Calculations with r2SCAN in the unnamed plane-wave code supplied the Fermi velocity, mean nearest-neighbour distance, density of states near the Fermi level and minimum optical phonon frequency shown here for 9 crystals that contain gold.

| crystal | structure | mean Fermi velocity (×10⁵ m/s) | mean nearest-neighbour distance (Å) | DOS within 0.2 eV of the Fermi level (states/eV per atom) | min. optical phonon at Γ (cm⁻¹) |
|---|---|---|---|---|---|
| AuSn3 | Cu3Au type | 9.89 | 3.2559 | 0.36 | −27.63 |
| In2Au | antifluorite | 11.98 | 2.8432 | 0.33 | 114.41 |
| AuPt | R-3m | 7.07 | 2.8249 | 0.52 | 62.68 |
| AuPd3 | Cu3Au type | 3.09 | 2.8016 | 1.15 | 121.58 |
| InAuPd2 | P3m1 | 6.09 | 2.7515 | 0.44 | 49.97 |
| InCuAuSn | P3m1 | 11.04 | 2.6784 | 0.31 | 88.23 |
| Li2GaAu | F-43m | 10.87 | 2.6725 | 0.28 | 129.16 |
| Zn2CuAu | Heusler | 14.29 | 2.6380 | 0.23 | 103.02 |
| Al2Au | antifluorite | 11.23 | 2.6028 | 0.29 | 230.29 |

Crystals with a higher Fermi velocity mostly have a lower density of states near the Fermi level, though there are exceptions. Consider In2Au and Li2GaAu. Although the Fermi velocity of In2Au is higher (11.98 ×10⁵ m/s against 10.87 ×10⁵ m/s), its density of states near the Fermi level is higher: 0.33 states/eV per atom against 0.28 states/eV per atom. Values of Fermi velocity range from 3.09 ×10⁵ m/s for AuPd3 up to 14.29 ×10⁵ m/s for Zn2CuAu. Imaginary phonon frequencies are listed here as negative numbers. Where one appears, the structure is not stable in this form.